**Films with (101) faces: calculated ionisation energy, mean nearest-neighbour distance and band gap**

Below are the ionisation energy, mean nearest-neighbour distance and band gap for 8 films with (101) faces. All values come from PBEsol calculations that I ran in VASP 6.6.1.

```
crystal	crystal structure	film	ionisation energy (eV)	mean nearest-neighbour distance (Å)	band gap (eV)
Bi2TeO2(101)	I4/mmm	3.8 Å	4.62	2.310	0.95
PtS(101)	P4_2/mmc	9.0 Å	5.42	2.261	0.30
Ti2SeO3(101)	–	10 Å, Se at the surface	6.37	1.934	0.87
Ti2SO3(101)	–	10 Å, S at the surface	7.20	1.903	1.52
KAlTe2(101)	I4/mcm	8.0 Å	4.76	2.795	1.97
TlS(101)	I4/mcm	10.2 Å	4.84	2.605	1.02
Bi2SeO2(101)	I4/mmm	11.1 Å	4.60	2.354	1.31
BaZn2As2(101)	I4/mmm	11.7 Å	4.45	2.659	0.34
```

The ionisation energy ranges from 4.45 eV for BaZn2As2(101) to 7.20 eV for Ti2SO3(101). I see a tendency for the mean nearest-neighbour distance to run against the ionisation energy: where the ionisation energy is higher, the mean nearest-neighbour distance is mostly smaller. Not every crystal fits. Compared with Bi2SeO2(101), KAlTe2(101) has a higher ionisation energy (4.76 eV versus 4.60 eV) but a larger mean nearest-neighbour distance (2.795 Å versus 2.354 Å). I split the table into the 3 crystals that contain sulfur and the remainder. The mean ionisation energy is 5.82 eV in the first group and 4.96 eV in the second.